For 8 crystals that contain yttrium, the following table gives the mean nearest-neighbour distance, longitudinal speed of sound and Poisson's ratio as calculated with PET-OMAD-S+D3(BJ) in UPET.

```
crystal     structure  mean nearest-neighbour distance (Å)  longitudinal speed of sound (km/s)  Poisson's ratio
YScInN3          Imm2                                 2.27                                7.12           0.2541
Y2ScGaN4         P2/m                                 2.23                                7.26           0.2577
YSc2N3         I4/mmm                                 2.20                                8.82           0.1849
Y2Al3In3N8       R-3m                                 2.20                                7.17           0.2687
YScAlN3          P3m1                                 2.19                                8.56           0.2348
YGaN2          Pmc2_1                                 2.01                                5.69           0.3943
YAl4N5           I4/m                                 1.97                                9.67           0.2247
YAl4GaN6           Cm                                 1.91                                7.95           0.3312
```

The longitudinal speed of sound ranges from 5.69 km/s for YGaN2 to 9.67 km/s for YAl4N5. The longitudinal speed of sound and the Poisson's ratio largely run against each other: a higher longitudinal speed of sound usually comes with a lower Poisson's ratio. An exception is YAl4GaN6: its longitudinal speed of sound of 7.95 km/s is higher than that of YScInN3 (7.12 km/s), while its Poisson's ratio of 0.3312 is higher than that of YScInN3 (0.2541). Of the crystals in the table, 3 contain gallium. Their mean longitudinal speed of sound is 6.97 km/s, that of the others 8.27 km/s.